### Calculated net spin moment per atom and mean nearest-neighbour distance for crystals that contain cerium

For 18 crystals that contain cerium, the table gives the net spin moment per atom and mean nearest-neighbour distance as calculated with PBE. The calculations were run in GPAW. I added the mean atomic mass for comparison. It comes from the formula, not from the calculations.

```
crystal        structure  net moment per atom (μB)  mean nearest-neighbour distance (Å)  mean atomic mass (u)
CeB6               Pm-3m                       0.1                                 1.83                    29
CeTaPb2O6             R3                       0.1                                 2.14                    83
Ce2TeO2           I4/mmm                       0.4                                 2.58                    88
LaCeTeO2            I4mm                       0.2                                 2.60                    88
CeGa6Pd           P4/mmm                       0.1                                 2.63                    83
Ce2Zn17             R-3m                       0.1                                 2.65                    73
LaCeZn17             R3m                       0.0                                 2.65                    73
CeTeO               P3m1                       0.0                                 2.66                    95
CeAl2Ga2          I4/mmm                       0.1                                 2.70                    67
CeZnCu              Imm2                       0.2                                 2.76                    90
CeIn2As2           P-3m1                       0.2                                 2.86                   104
LaCeCu2Sn2         P-3m1                       0.1                                 2.87                   107
CeIn5Rh           P4/mmm                       0.1                                 2.93                   117
CeCuBi      half-Heusler                       0.3                                 2.93                   138
CePdBi      half-Heusler                       0.3                                 2.97                   152
CeTi2Sn2Sb          P4mm                       0.1                                 2.98                    99
LaCeBr6              P-6                       0.1                                 3.08                    95
CeY                 R-3m                       0.4                                 3.51                   115
```

On the whole, the mean atomic mass tends to be higher where the mean nearest-neighbour distance is larger. Compare CeAl2Ga2 and Ce2TeO2: the mean nearest-neighbour distance is larger for CeAl2Ga2 (2.70 Å, against 2.58 Å), but the mean atomic mass is lower (67 u, against 88 u). CeY has the largest mean nearest-neighbour distance in the table, 3.51 Å, and CeB6 the smallest, 1.83 Å. Compare CePdBi and CeTi2Sn2Sb. Their mean nearest-neighbour distances are 2.97 Å and 2.98 Å, nearly equal, but their mean atomic masses are 152 u and 99 u.